For 18 crystals that contain sulfur, the elastic constant C11, transverse speed of sound, elastic constant C33 and bulk modulus were calculated in LAMMPS at the Stillinger-Weber level and are listed below.

| crystal | structure | C11 (GPa) | transverse speed of sound (km/s) | C33 (GPa) | bulk modulus (GPa) |
|---|---|---|---|---|---|
| Zn2CdHgS4 | P3m1 | 133.82 | 2.49 | 132 | 83 |
| Zn2Cd2HgS5 | R3m | 132.54 | 2.59 | 130 | 78 |
| ZnCd5SeS5 | P31m | 118.07 | 2.84 | 124 | 64 |
| Cd5HgSe3S3 | P3m1 | 104.21 | 2.40 | 109 | 57 |
| Zn2Cd5Se6S | R3m | 109.33 | 2.39 | 100 | 58 |
| ZnHg3S4 | P6_3mc | 101.66 | 1.77 | 99 | 68 |
| Cd5Te2SeS2 | R3m | 83.80 | 2.20 | 96 | 49 |
| ZnHg4S5 | I-4m2 | 112.24 | 1.75 | 95 | 72 |
| Hg2SeS | R3m | 90.87 | 1.63 | 94 | 59 |
| Zn5HgTe5S | P3m1 | 86.22 | 1.87 | 93 | 58 |
| Cd8Te3Se4S | R3m | 85.25 | 2.14 | 92 | 49 |
| Hg3TeS2 | P3m1 | 77.12 | 1.49 | 90 | 56 |
| Cd5TeSe2S2 | I-4m2 | 92.91 | 2.37 | 88 | 53 |
| Hg3SeS2 | I-4m2 | 94.72 | 1.67 | 84 | 62 |
| Hg2TeS | R3m | 70.65 | 1.42 | 83 | 51 |
| Hg2SeS | P-4m2 | 90.49 | 1.63 | 80 | 59 |
| Hg3TeS2 | I-4m2 | 75.04 | 1.50 | 77 | 56 |
| Hg6Te5S | P-4m2 | 68.18 | 1.38 | 61 | 46 |

Elastic constant C11 ranges from 68.18 GPa for Hg6Te5S up to 133.82 GPa for Zn2CdHgS4. By and large, elastic constant C11 increases along with bulk modulus across these crystals. Against the tendency, Hg2SeS (R3m) shows a higher bulk modulus than Cd5HgSe3S3 (59 GPa vs. 57 GPa), while its elastic constant C11 is lower (90.87 GPa vs. 104.21 GPa). Cd5HgSe3S3 and Hg3TeS2 (I-4m2) have nearly the same bulk modulus (57 GPa and 56 GPa) but clearly different elastic constants C11 (104.21 GPa and 75.04 GPa).